Calculated mean nearest-neighbour distance and formation energy of crystals that contain zinc

We calculated the mean nearest-neighbour distance and formation energy of 9 crystals that contain zinc with SevenNet-0 in SevenNet. The results are collected in the table below. The mean atomic mass follows from the chemical formula alone, so it is not a calculated result.

| crystal | mean nearest-neighbour distance (Å) | mean atomic mass (u) | formation energy (eV/atom) |
|---|---|---|---|
| ZnAg2GeSe2S2 (Fmm2) | 2.40 | 72.0 | −0.35 |
| MgZn5S6 (R3) | 2.37 | 45.3 | −0.90 |
| ZnS (P6_3mc) | 2.36 | 48.7 | −0.81 |
| ZnPt3S5O (Amm2) | 2.25 | 82.7 | −0.34 |
| Mg2ZnCdO4 (P4/mmm) | 2.23 | 36.3 | −1.86 |
| MgZn2O3 (I4/mmm) | 2.14 | 33.8 | −1.81 |
| MgZnO2 (I4_1/amd) | 2.13 | 30.4 | −2.04 |
| MgZn5O6 (P31m) | 2.00 | 37.3 | −1.67 |
| MgZn2O3 (Imm2) | 2.00 | 33.8 | −1.86 |

When the crystals are compared by mean nearest-neighbour distance, those with a larger mean nearest-neighbour distance mostly also have a higher mean atomic mass. MgZn2O3 (I4/mmm) and MgZn5O6 do not follow this tendency. MgZn2O3 (I4/mmm) has the larger mean nearest-neighbour distance (2.14 Å against 2.00 Å), but its mean atomic mass is lower (33.8 u against 37.3 u).